I ran LDA calculations in SIESTA for 7 crystals of space group Cm that contain tin, and the table collects the resulting mean nearest-neighbour distance and effective hole mass.

<table>
<tr><th>crystal</th><th>mean nearest-neighbour distance (Å)</th><th>hole mass (mₑ)</th></tr>
<tr><td>Si2Sn2SO7</td><td>1.74</td><td>0.9</td></tr>
<tr><td>ZrSi2SnSO7</td><td>1.74</td><td>1.2</td></tr>
<tr><td>In2SiSnO7</td><td>1.83</td><td>2.4</td></tr>
<tr><td>CdSn5O6</td><td>2.19</td><td>1.1</td></tr>
<tr><td>Si10GeSn</td><td>2.37</td><td>0.2</td></tr>
<tr><td>CaCu2SnSe3S</td><td>2.40</td><td>0.6</td></tr>
<tr><td>Mg2Sn2SeS3</td><td>2.70</td><td>0.5</td></tr>
</table>

On the whole, the mean nearest-neighbour distance goes down as the effective hole mass goes up: where the effective hole mass is larger, the mean nearest-neighbour distance is usually smaller. The trend does not hold everywhere. In2SiSnO7 has a larger effective hole mass than Si2Sn2SO7 (2.4 mₑ vs. 0.9 mₑ), and still its mean nearest-neighbour distance (1.83 Å) is larger than that of Si2Sn2SO7 (1.74 Å).

Keep in mind that these results say nothing about whether each crystal can be made. Some of them exist only on paper.